Crystals that contain nitrogen: density, band gap, Poisson's ratio and bulk modulus

The table lists density, band gap, Poisson's ratio and bulk modulus for 7 crystals that contain nitrogen. All values were calculated with r2SCAN+rVV10 in the unnamed plane-wave code.

```
crystal            density (g/cm³)  band gap (eV)  Poisson's ratio  bulk modulus (GPa)
Ba2SiN2Cl2 (C2/m)             3.69           3.13            0.348                  37
Sc5AlN6 (P-6m2)               3.64           1.14            0.311                 178
GaN (P-6m2)                   5.29           1.78            0.292                 101
HfN (rock salt)              13.89           0.00            0.252                 289
TiN (rock salt)               5.45           0.00            0.236                 302
BN (P-6m2)                    2.34           4.86            0.218                 146
BN (rock salt)                3.88           1.34            0.175                 400
```

- On the whole, density runs against band gap: where the band gap is larger, the density tends to be lower.
- GaN and Sc5AlN6 go against this: GaN has the larger band gap of the two (1.78 eV against 1.14 eV), yet its density is higher, 5.29 g/cm³ against 3.64 g/cm³.
- Density ranges from 2.34 g/cm³ for BN (P-6m2) up to 13.89 g/cm³ for HfN.